**Crystals of space group P6_3/mmc: densities of states near the Fermi level**

We calculated the densities of states near the Fermi level for 17 crystals of space group P6_3/mmc with LAK in VASP, and the results are listed below. Keep in mind that the structures were first relaxed with PBE, and only then were the values calculated with another method. You do not need a calculation for the mean atomic mass: it comes straight from the formula.

| crystal | mean atomic mass (u) | DOS within 0.2 eV of the Fermi level (states/eV per atom) |
|---|---|---|
| VMoN2 | 43.73 | 0.27 |
| Na2AgSn | 68.14 | 0.53 |
| Pd2Ge | 95.16 | 0.46 |
| AlMoN2 | 37.74 | 0.29 |
| Co2Ge | 63.50 | 0.86 |
| InAu2 | 169.59 | 0.28 |
| MoN | 54.98 | 0.36 |
| SrHgBi | 165.73 | 0.44 |
| TiMoN2 | 42.96 | 0.60 |
| GaIr3 | 161.60 | 0.78 |
| Ir2N | 132.82 | 0.92 |
| SrInBi | 137.14 | 0.35 |
| Ni2Ge | 63.34 | 0.59 |
| Mo2N | 68.64 | 0.73 |
| Re2N | 128.81 | 0.33 |
| Ni3Sb | 74.46 | 0.78 |
| WN | 98.92 | 0.29 |

The highest density of states near the Fermi level belongs to Ir2N (0.92 states/eV per atom), and the lowest to VMoN2 (0.27 states/eV per atom). In this table, the density of states near the Fermi level and the mean atomic mass are not related in any clear way.